Mean nearest-neighbour distance, formation energy and density of crystals of space group C2

For this part of the report, 18 crystals of space group C2 were calculated with SevenNet-l3i5+D3(BJ) in SevenNet 0.13.0, and their mean nearest-neighbour distance, formation energy and density are given in the table. The mean atomic mass followed from the formula and was therefore not one of the calculated results.

| crystal | mean nearest-neighbour distance (Å) | formation energy (eV/atom) | mean atomic mass (u) | density (g/cm³) |
|---|---|---|---|---|
| In3As2P | 2.59 | -0.1819 | 87.5 | 5.270 |
| In2Cu2Se3S | 2.38 | -0.4238 | 78.2 | 5.530 |
| Li2Ga2SeS3 | 2.32 | -1.0751 | 41.1 | 3.381 |
| AuAsP2S7 | 2.08 | -0.1693 | 50.8 | 3.768 |
| LaYTa2O8 | 1.99 | -3.2919 | 59.8 | 7.589 |
| Zr6TiGeO16 | 1.97 | -3.1474 | 38.5 | 5.696 |
| ZrTiO4 | 1.94 | -3.1770 | 33.8 | 4.268 |
| Ti2GeO6 | 1.78 | -2.5082 | 29.4 | 2.962 |
| YSc2AlSi4O14 | 1.71 | -3.1348 | 24.6 | 3.571 |
| SiGeO4 | 1.68 | -2.2157 | 27.5 | 2.936 |
| ZrSi2O6 | 1.67 | -2.9027 | 27.0 | 2.910 |
| HfSi3O8 | 1.65 | -2.8974 | 32.6 | 3.133 |
| AuAsP2O7 | 1.65 | -1.5000 | 40.5 | 5.089 |
| Si2GeO6 | 1.64 | -2.4223 | 25.0 | 3.203 |
| Si3CO8 | 1.53 | -2.3049 | 18.7 | 2.659 |
| SnC3O8 | 1.43 | -1.0343 | 23.6 | 4.033 |
| GeC3O8 | 1.41 | -1.0446 | 19.7 | 3.578 |
| SiC3O8 | 1.39 | -1.3238 | 16.0 | 3.002 |

When the crystals were compared, those with a higher mean atomic mass mostly also had a higher density. Ti2GeO6 and GeC3O8 went against this. With 29.4 u, Ti2GeO6 had a higher mean atomic mass than GeC3O8, which had 19.7 u. Even so, the density of Ti2GeO6, 2.962 g/cm³, was lower than that of GeC3O8, 3.578 g/cm³. Ti2GeO6 was the less dense of the two despite its heavier atoms. This was because its volume per atom, 16.467 Å³, was larger than that of GeC3O8, 9.153 Å³.